For 11 crystals of the Cu3Au type, the table gives lattice parameter a and density as calculated with r2SCAN+D3(BJ) in VASP 6.6.1.

```
crystal   a (Å)  density (g/cm³)
La3Mg    5.0872              5.6
La3In    5.0357              6.9
La3Sn    5.0038              7.1
La3Pb    5.0386              8.1
La3Tl    5.0270              8.1
LuIn3    4.5372              9.2
CaPb3    4.8774              9.5
Ag3Sn    4.1870             10.0
InAg3    4.1570             10.1
LaPb3    4.9073             10.7
Ag3Au    4.0768             12.8
```

At 5.0872 Å, the lattice parameter a of La3Mg is the largest in the table. At 4.0768 Å, that of Ag3Au is the smallest. The density mostly falls as the lattice parameter a rises: a larger lattice parameter a tends to mean a lower density. Compare LaPb3 with LuIn3: lattice parameter a 4.9073 Å against 4.5372 Å, density 10.7 g/cm³ against 9.2 g/cm³. The lattice parameter a of LaPb3 is larger, and still its density is higher. The mean lattice parameter a is 4.1403 Å among the 3 crystals that contain silver and 4.9393 Å among the rest.